Using UPET and PET-OMAD-S, the density and maximum zone-centre phonon frequency without LO shift were calculated for 10 crystals of three elements. The results are tabulated below. The mean atomic mass column follows from the formula of each crystal and is included for reference.

```
crystal    structure  mean atomic mass (u)  density (g/cm³)  max. phonon at Γ, no LO shift (cm⁻¹)
Ga2InN3         P3m1                  49.4             6.44                                 683.4
GaInS3      P6_3/mmc                  56.1             4.45                                 366.0
VMo3N4         P-6m2                  49.4             8.62                                 599.6
CuAgSn          I4mm                  96.7             9.28                                 176.5
InMo3Se3      P6_3/m                  91.4             7.13                                 286.5
La3SiI5          P-1                 119.9             5.10                                 556.2
Au2Ge2Te5      P-3m1                 130.8             8.78                                 155.0
TaNb2P3         Fdd2                  76.6             8.19                                 395.3
Bi8Se3S         P3m1                 161.7             9.03                                 210.2
V6GePb         P-6m2                  73.2             8.47                                 297.1
```

Crystals with a higher mean atomic mass tend to have a lower maximum zone-centre phonon frequency without LO shift, although the trend is not without exceptions. The trend does not hold for La3SiI5 and V6GePb. Although the mean atomic mass of La3SiI5 is higher (119.9 u compared with 73.2 u), its maximum zone-centre phonon frequency without LO shift of 556.2 cm⁻¹ is higher than the 297.1 cm⁻¹ of V6GePb. The maximum zone-centre phonon frequency without LO shift is highest for Ga2InN3 and lowest for Au2Ge2Te5, with values of 683.4 cm⁻¹ and 155.0 cm⁻¹ respectively.